**Calculated volume per atom, effective electron mass and density for crystals that contain phosphorus**

This table covers 8 crystals that contain phosphorus. The columns give volume per atom, effective electron mass and density, calculated with PBEsol using GPAW. The mean atomic mass column is derived from the formula alone.

```
crystal            volume per atom (Å³)  mean atomic mass (u)  electron mass (mₑ)  density (g/cm³)
Al5InAs4P2 (Pmm2)                22.875                  50.9               0.301              3.7
Na4P3C4N (Fmm2)                  20.434                  20.6               1.075              1.7
GaInP2 (P3m1)                    22.900                  61.6               0.075              4.5
Mg2PBr (R3m)                     26.953                  39.9               0.163              2.5
BeCdSi2P4 (I-4)                  18.686                  37.7               0.330              3.3
Al3In3As2P4 (Cm)                 23.563                  58.3               0.149              4.1
Ga2AsP (P3m1)                    21.774                  61.3               0.160              4.7
AlInP2 (P-4m2)                   22.733                  50.9               0.332              3.7
```

Sorting by the mean atomic mass roughly sorts the crystals by the density as well, in the same direction. GaInP2 and Ga2AsP go against the tendency. The mean atomic mass is higher for GaInP2, at 61.6 u against 61.3 u. Its density is still lower, at 4.5 g/cm³ against 4.7 g/cm³. Density equals mean atomic mass divided by volume per atom. For GaInP2 the volume per atom is 22.900 Å³. For Ga2AsP it is 21.774 Å³. This difference makes GaInP2 less dense than Ga2AsP, even with its heavier atoms. The highest density belongs to Ga2AsP. The lowest belongs to Na4P3C4N. The 3 crystals that contain arsenic have a mean density of 4.2 g/cm³. The others average 3.1 g/cm³.